Calculated volume per atom, density and formation energy of crystals of three elements

Listed below are 6 crystals of three elements with their volume per atom, density and formation energy, calculated in VASP at the r2SCAN level.

```
crystal   structure  volume per atom (Å³)  density (g/cm³)  formation energy (eV/atom)
KTcSe4       I4_1/a                32.343             3.88                      -0.461
RbIn6Ag4      P-6m2                24.290             7.49                      -0.114
Li6TeC        P-6m2                15.301             2.46                      -0.204
ScCuF4         R-3m                11.684             4.37                      -3.083
ZrNbSi4        C2/m                15.802             5.19                      -0.510
HfWO4          P2_1                10.881            10.84                      -2.785
```

Of all entries, KTcSe4 has the largest volume per atom (32.343 Å³) and HfWO4 the smallest volume per atom (10.881 Å³). Ordering the crystals by volume per atom shows that the formation energy is generally higher where the volume per atom is larger. KTcSe4 and RbIn6Ag4 depart from this tendency. The volume per atom of KTcSe4 is larger (32.343 Å³ against 24.290 Å³), but its formation energy is lower (-0.461 eV/atom against -0.114 eV/atom).